Using the unnamed code with PBEsol, we computed the volume per atom, basal-plane product of resistivity and mean free path and basal-plane Drude plasma energy of 6 crystals that contain silicon. The results are listed in the table.

```
crystal    structure  volume per atom (Å³)  basal-plane product of resistivity and mean free path (×10⁻¹⁶ Ω m²)  basal-plane Drude plasma energy (eV)
Y2Si            R-3m                  28.6                                                                 20.5                                  2.78
LaRuSi3         I4mm                  17.7                                                                 20.2                                  3.81
TaNbSi          P3m1                  17.2                                                                 11.3                                  5.30
ScIrSi3         I4mm                  16.0                                                                 19.2                                  4.03
TiWSi2Ge2       P4mm                  14.4                                                                 12.8                                  4.82
PtIrSi2       P4/mmm                  13.6                                                                  7.8                                  6.92
```

When the crystals were compared, those with a larger volume per atom mostly had a lower basal-plane Drude plasma energy. This did not hold for TaNbSi and ScIrSi3. The volume per atom of TaNbSi was larger, 17.2 Å³ against 16.0 Å³, yet its basal-plane Drude plasma energy was higher, 5.30 eV against 4.03 eV.